Minimum optical phonon frequency, density and maximum zone-centre phonon frequency without LO shift across a set of crystals of three elements

The table gives calculated values of the minimum optical phonon frequency, density and maximum zone-centre phonon frequency without LO shift for 12 crystals of three elements. The calculations were done in SevenNet with SevenNet-0.

```
crystal   structure  min. optical phonon at Γ (cm⁻¹)  density (g/cm³)  max. phonon at Γ, no LO shift (cm⁻¹)
InBN2          P3m1                           -87.98             5.93                                  1066
BeGeN2        I-42d                           233.67             4.86                                   722
SiPbC2          R3m                           139.11             7.44                                   694
TaIrO4       Pmn2_1                            53.00            10.35                                   680
NbCr2C3       P-3m1                            70.41             6.83                                   601
Rb2PbO3        Cmcm                           -66.82             5.50                                   548
Ru6Si2B       P-62m                            31.29             9.92                                   530
AgHgO        P4/mmm                           -90.48             9.80                                   414
MgZnCl4        Cmmm                            28.46             2.87                                   299
Hg2SeS         P3m1                            21.94             7.35                                   222
CoAuSb4        P2/m                            34.01             8.64                                   203
SrCd2As2      P-3m1                            51.34             5.75                                   150
```

Comparing the density with the maximum zone-centre phonon frequency without LO shift does not show a clear pattern in this table. Of the crystals in the table, TaIrO4 has the highest density, at 10.35 g/cm³, and MgZnCl4 has the lowest density, at 2.87 g/cm³.

In the table of phonon frequencies, a negative value stands for an imaginary frequency. An imaginary frequency means that the structure is not stable in this form.